GPAW calculations with PBE+D3(BJ) gave the minimum direct gaps of the 15 crystals of space group P3m1 in the table. All crystal structures had been relaxed with PBE before these calculations. The mean atomic mass is taken from the formula, not computed.

\begin{tabular}{lrr}
\hline
crystal & mean atomic mass (u) & minimum direct gap (eV) \\
\hline
AlGaInP3 & 50.74 & 1.050 \\
MgZnCdTe3 & 97.48 & 0.976 \\
MgCd2Te3 & 105.32 & 1.016 \\
Zn3HgS4 & 65.62 & 0.834 \\
MgZnCdS3 & 49.71 & 1.689 \\
GaIn2P3 & 65.38 & 0.429 \\
ZnCdSeS & 72.21 & 0.682 \\
Al2Ga3InN6 & 38.50 & 1.068 \\
ZnS & 48.72 & 2.012 \\
AlGa2AsP2 & 50.55 & 1.250 \\
Al2GaAsP2 & 43.43 & 1.574 \\
AlGa2P3 & 43.23 & 1.496 \\
AlGa2As3 & 65.20 & 0.570 \\
AlGa2N3 & 34.74 & 2.287 \\
CdZnS2 & 60.48 & 1.262 \\
\hline
\end{tabular}

AlGa2N3 has the largest minimum direct gap in the table (2.287 eV), and GaIn2P3 has the smallest minimum direct gap (0.429 eV). On the whole, the mean atomic mass is lower for crystals whose minimum direct gap is larger.

An exception: MgCd2Te3 has a larger minimum direct gap than GaIn2P3 (1.016 eV against 0.429 eV), yet its mean atomic mass is higher (105.32 u against 65.38 u). Likewise, MgZnCdS3 has a larger minimum direct gap than Al2Ga3InN6 (1.689 eV vs. 1.068 eV), while its mean atomic mass is higher (49.71 u vs. 38.50 u). The 3 crystals that contain indium have a mean minimum direct gap of 0.849 eV, the others one of 1.304 eV.

Such calculations cannot tell whether all of these crystals can be prepared. Some of them are known only on paper.